We calculated the densities of states at the Fermi level of 14 crystals that contain selenium with LDA in VASP. The results are collected in the table below. All structures had first been relaxed with PBE+D3(BJ). The properties were then calculated with another method. Only the mean atomic mass does not come from the calculations. It is computed from the formula.

```
crystal,structure,mean atomic mass (u),DOS at the Fermi level (states/eV per atom)
WSnSe2S2,P3m1,87,0.26
NbSn2Se3S3,P3m1,74,0.29
NbFeSe4,Cm,77,0.37
ReMoSe2S2,P-6m2,84,0.73
ReSnSe2S2,P3m1,88,0.51
TaMoSe2S2,P-6m2,83,0.46
TiSnSe2S2,P3m1,65,0.63
TaSnSe2S2,P3m1,87,0.49
VBiSe4,P-6m2,96,0.73
NbMoSe2S2,P-6m2,68,0.47
TiSnSe4,P-3m1,80,0.23
TaSnSe4,P2/m,103,0.50
TiSnSe4,P2/m,80,0.30
GeSnSe4,P-3m1,85,0.22
```

For the 9 crystals that contain tin, the mean density of states at the Fermi level is 0.38 states/eV per atom, compared with 0.55 states/eV per atom for the others. For these crystals, the density of states at the Fermi level and the mean atomic mass are not related in any obvious way.